Calculated formation energy and mean nearest-neighbour distance of crystals that contain sulfur

Here we consider 6 crystals that contain sulfur and report their formation energy and mean nearest-neighbour distance, which were calculated at the LDA level with SIESTA 5.4.2.

```
crystal     structure  formation energy (eV/atom)  mean nearest-neighbour distance (Å)
MgZn3Sb2S      P4/mmm                       0.132                                 2.65
In2SeS          P-3m1                      -0.567                                 2.58
ZnCd4Te2S3       I4mm                      -0.429                                 2.58
Ta2Se3S          P3m1                      -0.945                                 2.53
Nb3Ag2TeS6       Amm2                      -1.066                                 2.46
VS          NiAs type                      -1.248                                 2.34
```

At one end of the range stands MgZn3Sb2S, with a formation energy of 0.132 eV/atom, and at the other VS, with -1.248 eV/atom. A larger mean nearest-neighbour distance generally goes along with a higher formation energy in this set.